The table below lists the elastic constant C44, Young's modulus and elastic constant C12 of 10 crystals with the fcc structure, all calculated with PBEsol in the unnamed code.

| crystal | C44 (GPa) | Young's modulus (GPa) | C12 (GPa) |
|---|---|---|---|
| Re | 241 | 516.0 | 286.8 |
| Ir | 284 | 606.3 | 258.2 |
| Au | 35 | 67.8 | 166.1 |
| Hf | 67 | 125.7 | 88.3 |
| Zr | 47 | 87.3 | 83.3 |
| La | 24 | 45.4 | 19.4 |
| Ca | 14 | 21.4 | 15.5 |
| Li | 11 | 15.0 | 12.5 |
| Sr | 11 | 14.7 | 11.0 |
| K | 3 | 3.5 | 3.5 |

Re has the highest elastic constant C12 in the table, 286.8 GPa, and K the lowest elastic constant C12, 3.5 GPa. On the whole, crystals with a higher Young's modulus also have a higher elastic constant C12, though the rule is not strict. The trend is not without exceptions. The Young's modulus of Ir is higher than that of Re, 606.3 GPa compared with 516.0 GPa, but the elastic constant C12 of Ir is lower: 258.2 GPa against 286.8 GPa.